Each row holds one of 12 crystals that contain zinc, with its density and formation energy as calculated by WC in SIESTA 5.4.2.

```
crystal,structure,density (g/cm³),formation energy (eV/atom)
Mn3Zn4Pt,Cmmm,9.69,-0.130
Mn3Zn4Au,Cmmm,9.54,-0.027
Zn3Al,Cu3Au type,6.51,-0.019
ZnIn6SiN8,Pm,6.32,-0.281
Zn3CdO4,P-43m,6.04,-1.403
ZnCdTeSe,R3m,5.60,-0.428
Zn2Si,antifluorite,5.35,0.173
Mg4ZnHgAs4,P3m1,5.31,-0.474
Zn3CdSe4,P-43m,5.31,-0.579
MgZn2CdTe3Se,Pm,5.09,-0.487
CaZnO2,Pmmn,4.94,-2.293
K2MgZnF6,Fm-3m,3.56,-3.070
```

The density and the formation energy tend to rise together: a higher density usually comes with a higher formation energy. The tendency does not hold for Mn3Zn4Pt and Zn2Si. Although Mn3Zn4Pt has a higher density (9.69 g/cm³, against 5.35 g/cm³ for Zn2Si), its formation energy of -0.130 eV/atom is lower than the 0.173 eV/atom of Zn2Si. Zn3CdO4 also breaks the tendency: its density of 6.04 g/cm³ is higher than the 5.31 g/cm³ of Mg4ZnHgAs4, yet its formation energy of -1.403 eV/atom is lower than the -0.474 eV/atom of Mg4ZnHgAs4. The formation energy ranges from -3.070 eV/atom for K2MgZnF6 to 0.173 eV/atom for Zn2Si.